**Crystals of four elements: elastic constant C12, transverse speed of sound, elastic constant C33 and maximum zone-centre phonon frequency without LO shift**

The following table gathers the elastic constant C12, transverse speed of sound, elastic constant C33 and maximum zone-centre phonon frequency without LO shift of 9 crystals of four elements. All values come from calculations with PET-OMat-S, carried out in UPET.

\begin{tabular}{lrrrrr}
\hline
crystal & structure & C12 (GPa) & transverse speed of sound (km/s) & C33 (GPa) & max. phonon at Γ, no LO shift (cm⁻¹) \\
\hline
In3AgAs2Te2 & P-4m2 & 22 & 1.82 & 57 & 198.4 \\
Ca3Ag3SbAs2 & P-62m & 28 & 2.34 & 93 & 218.1 \\
GaIn4As3P2 & R3m & 35 & 2.40 & 108 & 309.9 \\
MgAl4As4Se & R3m & 38 & 3.07 & 122 & 378.8 \\
Li12ReMoN8 & P-4m2 & 47 & 4.34 & 149 & 848.0 \\
Mn2CoCuSb2 & R3m & 68 & 2.48 & 163 & 234.7 \\
NbCrW2P2 & P4mm & 132 & 3.32 & 361 & 350.3 \\
TaVMoC2 & R3m & 134 & 3.56 & 424 & 664.0 \\
Ti2FeNiO6 & R3 & 148 & 3.62 & 227 & 674.7 \\
\hline
\end{tabular}

The table suggests that the maximum zone-centre phonon frequency without LO shift generally follows the transverse speed of sound: crystals whose transverse speed of sound is higher mostly have a maximum zone-centre phonon frequency without LO shift that is higher too. Mn2CoCuSb2 is one case that doesn't fit. Its transverse speed of sound of 2.48 km/s is higher than the 2.40 km/s of GaIn4As3P2. Its maximum zone-centre phonon frequency without LO shift of 234.7 cm⁻¹ is lower than the 309.9 cm⁻¹ of GaIn4As3P2.

Among the crystals, 4 contain arsenic. Their maximum zone-centre phonon frequency without LO shift averages 276.3 cm⁻¹, and that of the others averages 554.3 cm⁻¹. The maximum zone-centre phonon frequency without LO shift is highest for Li12ReMoN8, where it reaches 848.0 cm⁻¹, and lowest for In3AgAs2Te2, where it comes to 198.4 cm⁻¹.